The values below are calculated, not measured. They give the transverse speed of sound and Drude plasma energy of 10 crystals of space group P4/mmm that contain carbon, from PBE runs in VASP. The mean atomic mass needs no calculation. The formula fixes it.

```
crystal  mean atomic mass (u)  transverse speed of sound (km/s)  Drude plasma energy (eV)
ZrTiC2                   40.8                               5.4                      3.30
TiVC2                    30.7                               6.1                      4.92
ZrVC2                    41.5                               5.2                      4.51
HfTaC2                   95.9                               4.0                      6.50
TiNbC2                   41.2                               5.7                      5.86
Zr2CN                    52.1                               5.0                      5.99
HfTiCN                   63.1                               4.5                      5.79
TiTaC2                   63.2                               4.7                      6.22
TiCrCN                   31.5                               5.6                      4.53
Ti2CN                    30.4                               6.2                      5.76
```

In most cases, a crystal with a higher Drude plasma energy also has a higher mean atomic mass. This is a tendency, not a law. Compare Ti2CN and ZrTiC2: Drude plasma energy 5.76 eV and 3.30 eV, mean atomic mass 30.4 u and 40.8 u. Here the crystal with the higher Drude plasma energy has the lower mean atomic mass, against the trend. HfTiCN and Ti2CN are close in Drude plasma energy, with 5.79 eV and 5.76 eV. In mean atomic mass they are far apart, at 63.1 u and 30.4 u.